For 10 films that contain gallium, electron affinity, surface energy and minimum direct gap were calculated with PBEsol in Quantum ESPRESSO and are tabulated below.

| crystal | crystal structure | film | electron affinity (eV) | surface energy (J/m²) | minimum direct gap (eV) |
|---|---|---|---|---|---|
| Ga3AsPN(010) | Cm | 3.7 Å | 3.63 | 0.6 | 2.20 |
| GaIn3P4(010) | Cm | 4.1 Å | 3.73 | 0.5 | 1.93 |
| AlGa4AsP4(100) | Imm2 | 3.9 Å | 3.81 | 0.7 | 1.71 |
| AlGaS3(010) | Cm | 5.4 Å | 4.23 | 0.3 | 1.71 |
| Al2GaInN4(010) | Cm | 6.5 Å | 4.02 | 1.8 | 1.61 |
| GaBN2(11-20) | P3m1 | 4.3 Å | 3.75 | 1.2 | 1.57 |
| AlGa2As2P(010) | Imm2 | 7.9 Å | 4.21 | 0.8 | 1.36 |
| Ga3As2P(010) | Imm2 | 11.8 Å | 4.11 | 0.7 | 1.29 |
| AlGa2P3(100) | C2 | 11.6 Å | 4.36 | 1.0 | 1.11 |
| GaAgO2(11-20) | P3m1 | 7.8 Å | 5.25 | 0.0 | 0.93 |

The largest minimum direct gap belongs to Ga3AsPN(010) (2.20 eV), the smallest to GaAgO2(11-20) (0.93 eV). Broadly, a crystal with a larger minimum direct gap has a smaller electron affinity.

An exception: AlGaS3(010) has the larger minimum direct gap (1.71 eV against 1.57 eV for GaBN2(11-20)) but a larger electron affinity (4.23 eV against 3.75 eV). Averaged over the 3 crystals that contain nitrogen, the minimum direct gap is 1.79 eV. For the rest it is 1.43 eV.